For 8 crystals of space group Cmc2_1, density of states near the Fermi level and formation energy were calculated with PBE using VASP. The results are tabulated below. Unlike the other columns, the mean atomic mass comes from the formula alone.

| crystal | mean atomic mass (u) | DOS within 0.2 eV of the Fermi level (states/eV per atom) | formation energy (eV/atom) |
|---|---|---|---|
| MoAsP | 67.3 | 0.18 | -0.41 |
| WP2 | 81.9 | 0.19 | -0.40 |
| CuGeO2 | 42.0 | 0.32 | -0.78 |
| InCdAgSb2 | 115.7 | 0.37 | 0.05 |
| Co3Rh | 69.9 | 1.00 | 0.03 |
| NiRu3 | 90.5 | 1.09 | 0.09 |
| Co3Ir | 92.3 | 1.14 | 0.01 |
| Co3Ru | 69.5 | 1.27 | 0.11 |

The highest density of states near the Fermi level is found for Co3Ru and the lowest density of states near the Fermi level for MoAsP, at 1.27 states/eV per atom and 0.18 states/eV per atom. Where the formation energy is higher, the density of states near the Fermi level is mostly higher as well. InCdAgSb2 departs from this. Its formation energy is higher than that of Co3Ir (0.05 eV/atom against 0.01 eV/atom), yet its density of states near the Fermi level is lower (0.37 states/eV per atom against 1.14 states/eV per atom). The 3 crystals that contain cobalt have a mean density of states near the Fermi level of 1.14 states/eV per atom, the others one of 0.43 states/eV per atom.